### Computed Fermi velocity and density of states near the Fermi level for crystals of two elements

The table lists the Fermi velocity and density of states near the Fermi level of 18 crystals of two elements, calculated with LDA in Elk 10.4.9. Unlike the calculated columns, the mean atomic mass comes from the formula.

```json
[
  {"crystal": "CeTe", "structure": "CsCl type", "mean Fermi velocity (×10⁵ m/s)": 1.0, "mean atomic mass (u)": 133.9, "DOS within 0.2 eV of the Fermi level (states/eV per atom)": 4.11},
  {"crystal": "CeTe", "structure": "rock salt", "mean Fermi velocity (×10⁵ m/s)": 1.0, "mean atomic mass (u)": 133.9, "DOS within 0.2 eV of the Fermi level (states/eV per atom)": 3.82},
  {"crystal": "ZrCu", "structure": "CsCl type", "mean Fermi velocity (×10⁵ m/s)": 3.1, "mean atomic mass (u)": 77.4, "DOS within 0.2 eV of the Fermi level (states/eV per atom)": 1.31},
  {"crystal": "NiO", "structure": "zinc blende", "mean Fermi velocity (×10⁵ m/s)": 3.0, "mean atomic mass (u)": 37.3, "DOS within 0.2 eV of the Fermi level (states/eV per atom)": 1.05},
  {"crystal": "MnBi", "structure": "NiAs type", "mean Fermi velocity (×10⁵ m/s)": 3.7, "mean atomic mass (u)": 132.0, "DOS within 0.2 eV of the Fermi level (states/eV per atom)": 0.74},
  {"crystal": "LaTe", "structure": "rock salt", "mean Fermi velocity (×10⁵ m/s)": 6.4, "mean atomic mass (u)": 133.3, "DOS within 0.2 eV of the Fermi level (states/eV per atom)": 0.69},
  {"crystal": "LaSe", "structure": "rock salt", "mean Fermi velocity (×10⁵ m/s)": 6.8, "mean atomic mass (u)": 108.9, "DOS within 0.2 eV of the Fermi level (states/eV per atom)": 0.60},
  {"crystal": "MoP", "structure": "I4_1md", "mean Fermi velocity (×10⁵ m/s)": 4.0, "mean atomic mass (u)": 63.5, "DOS within 0.2 eV of the Fermi level (states/eV per atom)": 0.58},
  {"crystal": "WP", "structure": "I4_1md", "mean Fermi velocity (×10⁵ m/s)": 4.8, "mean atomic mass (u)": 107.4, "DOS within 0.2 eV of the Fermi level (states/eV per atom)": 0.53},
  {"crystal": "NbAs2", "structure": "I4/mmm", "mean Fermi velocity (×10⁵ m/s)": 8.2, "mean atomic mass (u)": 80.9, "DOS within 0.2 eV of the Fermi level (states/eV per atom)": 0.46},
  {"crystal": "BeAl", "structure": "WC type", "mean Fermi velocity (×10⁵ m/s)": 11.3, "mean atomic mass (u)": 18.0, "DOS within 0.2 eV of the Fermi level (states/eV per atom)": 0.39},
  {"crystal": "NbC", "structure": "rock salt", "mean Fermi velocity (×10⁵ m/s)": 8.3, "mean atomic mass (u)": 52.5, "DOS within 0.2 eV of the Fermi level (states/eV per atom)": 0.35},
  {"crystal": "BeAl", "structure": "CsCl type", "mean Fermi velocity (×10⁵ m/s)": 13.6, "mean atomic mass (u)": 18.0, "DOS within 0.2 eV of the Fermi level (states/eV per atom)": 0.33},
  {"crystal": "NbSi2", "structure": "I4/mmm", "mean Fermi velocity (×10⁵ m/s)": 6.6, "mean atomic mass (u)": 49.7, "DOS within 0.2 eV of the Fermi level (states/eV per atom)": 0.32},
  {"crystal": "TaC", "structure": "rock salt", "mean Fermi velocity (×10⁵ m/s)": 9.7, "mean atomic mass (u)": 96.5, "DOS within 0.2 eV of the Fermi level (states/eV per atom)": 0.31},
  {"crystal": "NbGe2", "structure": "I4/mmm", "mean Fermi velocity (×10⁵ m/s)": 6.9, "mean atomic mass (u)": 79.4, "DOS within 0.2 eV of the Fermi level (states/eV per atom)": 0.31},
  {"crystal": "BeAl", "structure": "R-3m", "mean Fermi velocity (×10⁵ m/s)": 12.8, "mean atomic mass (u)": 18.0, "DOS within 0.2 eV of the Fermi level (states/eV per atom)": 0.28},
  {"crystal": "ZrC", "structure": "rock salt", "mean Fermi velocity (×10⁵ m/s)": 5.6, "mean atomic mass (u)": 51.6, "DOS within 0.2 eV of the Fermi level (states/eV per atom)": 0.15}
]
```

The highest density of states near the Fermi level in the table belongs to CeTe (CsCl type) (4.11 states/eV per atom), the lowest density of states near the Fermi level to ZrC (0.15 states/eV per atom). Crystals with a higher density of states near the Fermi level tend to have a lower Fermi velocity. Compared with ZrC, BeAl (WC type) has a higher density of states near the Fermi level (0.39 states/eV per atom versus 0.15 states/eV per atom) and yet a higher Fermi velocity (11.3 ×10⁵ m/s versus 5.6 ×10⁵ m/s). For the 3 crystals that contain tellurium, the mean density of states near the Fermi level comes to 2.87 states/eV per atom. The other crystals average 0.51 states/eV per atom.